Exercise: comparing volume per atom, minimum optical phonon frequency and band gap across crystals that contain sulfur

We start from a table of 10 crystals that contain sulfur. The columns give the volume per atom, minimum optical phonon frequency and band gap, which were obtained from PBEsol calculations run in VASP.

| crystal | structure | volume per atom (Å³) | min. optical phonon at Γ (cm⁻¹) | band gap (eV) |
|---|---|---|---|---|
| AuBiS2 | R-3m | 20.8 | 54 | 0.00 |
| HfTeS | F-43m | 26.7 | 47 | 0.00 |
| Hg4TeS3 | P3m1 | 27.7 | 15 | 0.00 |
| KHgS | C2/m | 27.5 | 47 | 0.98 |
| Cd2PbS3 | I-4m2 | 27.8 | 20 | 1.22 |
| LaSF | P4/nmm | 18.4 | 90 | 1.28 |
| ZnSiCS | P3m1 | 13.8 | 119 | 1.28 |
| Na2HgS2 | I4/mmm | 25.6 | 14 | 1.54 |
| NaYSO | Pmm2 | 22.4 | 101 | 1.91 |
| Ca3SeS2 | P-3m1 | 23.4 | 112 | 1.93 |

Reading down the volume per atom column, Cd2PbS3 has the largest value at 27.8 Å³, and ZnSiCS has the smallest at 13.8 Å³. As a rule, a larger volume per atom tends to come with a lower minimum optical phonon frequency in this table, though not in every case. A departure from this is found for KHgS and Na2HgS2. Although the volume per atom of KHgS is larger (27.5 Å³ versus 25.6 Å³), its minimum optical phonon frequency is higher (47 cm⁻¹ versus 14 cm⁻¹).